**Crystals with the rock-salt structure: transverse speed of sound, density and lattice parameter a**

The table lists the transverse speed of sound, density and lattice parameter a of 12 crystals with the rock-salt structure. All values were calculated with MACE-MPA-0 in MACE.

```
crystal  transverse speed of sound (km/s)  density (g/cm³)   a (Å)
ScSb                                2.731            5.415  5.8916
GeSe                                2.448            5.547  5.6621
LaSe                                2.258            6.373  6.1007
PbTe                                1.610            7.859  6.5652
CdO                                 2.318            7.842  4.7734
MnS                                 2.767            4.312  5.1172
HgS                                 1.514            8.833  5.5929
PdS                                 1.942            7.082  5.0642
LuS                                 2.341            8.716  5.4034
AuS                                 1.546           10.383  5.2718
ZnS                                 3.072            4.901  5.0925
InP                                 2.526            5.737  5.5266
```

The density ranges from 4.312 g/cm³ for MnS to 10.383 g/cm³ for AuS. The density and the transverse speed of sound tend to move in opposite directions. A higher density usually comes with a lower transverse speed of sound.

Not every pair fits. For LuS the density is 8.716 g/cm³ and the transverse speed of sound is 2.341 km/s. For PdS they are 7.082 g/cm³ and 1.942 km/s. The transverse speed of sound of LuS is higher, although its density is higher. HgS and LuS have nearly the same density: 8.833 g/cm³ and 8.716 g/cm³. Their transverse speed of sound differs clearly: 1.514 km/s and 2.341 km/s.